We calculate the densities of 9 crystals that contain silver with PBE+D3(BJ), running VASP, and collect the results in this table. Unlike the other columns, the mean atomic mass follows from the formula rather than from the calculations.

```
crystal   structure  density (g/cm³)  mean atomic mass (u)
LaAl3Ag        Cmcm              5.3                  65.5
AgI2      CdI2 type              6.5                 120.6
AgCl      rock salt              5.7                  71.7
LaAgSb2      P4/nmm              8.0                 122.6
AgAu3    Cu3Au type             17.0                 174.7
Ag2ClF         R-3m              6.5                  67.5
AgBr      rock salt              6.6                  93.9
ScAg      CsCl type              6.5                  76.4
CdAg      CsCl type              9.9                 110.1
```

A higher density generally goes with a higher mean atomic mass in this table. AgBr and AgI2 run against this tendency: AgBr has the higher density (6.6 g/cm³ against 6.5 g/cm³), yet its mean atomic mass is lower (93.9 u against 120.6 u).